**Effective hole mass and band gap of crystals that contain cadmium, as calculated**

What you see in the table are the effective hole mass and band gap of 6 crystals that contain cadmium, calculated with optB88-vdW using SIESTA. These calculations use structures that were relaxed with a different method, r2SCAN. The mean atomic mass is not a calculated result. It follows directly from the formula.

| crystal | structure | hole mass (mₑ) | mean atomic mass (u) | band gap (eV) |
|---|---|---|---|---|
| MgCdHg2SeS3 | Pm | 0.2 | 89.13 | 0.458 |
| Cd3TeSeS | Imm2 | 0.2 | 95.98 | 0.508 |
| ZnCdTe2 | Cm | 0.2 | 108.25 | 0.848 |
| Mg2CdHgSeS3 | Amm2 | 0.4 | 67.10 | 1.367 |
| Mg3CdSeS3 | Amm2 | 0.5 | 45.06 | 2.130 |
| CdSi2SnO6 | C2/c | 1.3 | 38.33 | 2.992 |

If you sort by band gap, the effective hole mass tends to climb along with it. It is a tendency, not a strict rule.

It is worth remembering that some of these crystals exist only on paper, and calculations of this kind do not show which of them can be made.